Computed volume per atom, density and density of states near the Fermi level in crystals that contain silicon

For 7 crystals that contain silicon I calculated the volume per atom, density and density of states near the Fermi level with r2SCAN, using VASP, and the following table sets out the results.

| crystal | volume per atom (Å³) | density (g/cm³) | DOS within 0.2 eV of the Fermi level (states/eV per atom) |
|---|---|---|---|
| CoRuSiGe (P4mm) | 12.8 | 8.4 | 0.567 |
| ZrTi2WSi4 (Pmm2) | 15.8 | 6.3 | 0.493 |
| WMoSiC (Pmm2) | 12.9 | 10.3 | 0.443 |
| Si5Pb3 (C222) | 22.2 | 7.1 | 0.430 |
| HfNiSi2 (Pmma) | 14.9 | 8.2 | 0.364 |
| Si5GeSn2 (P3m1) | 23.8 | 3.9 | 0.179 |
| PdPtIr2Si4 (Pm) | 14.6 | 11.3 | 0.154 |

On the whole, crystals with a higher density have a smaller volume per atom, though the rule is not strict. I would point to PdPtIr2Si4 and CoRuSiGe as a case that goes against this. Although PdPtIr2Si4 has the higher density (11.3 g/cm³, compared with 8.4 g/cm³), its volume per atom (14.6 Å³) is larger than that of CoRuSiGe (12.8 Å³). Why is PdPtIr2Si4 the denser one despite its larger volume per atom? Its mean atomic mass of 100 u exceeds the 65 u of CoRuSiGe, and that outweighs the extra volume. Of the crystals in the table, PdPtIr2Si4 has the highest density (11.3 g/cm³) and Si5GeSn2 the lowest (3.9 g/cm³).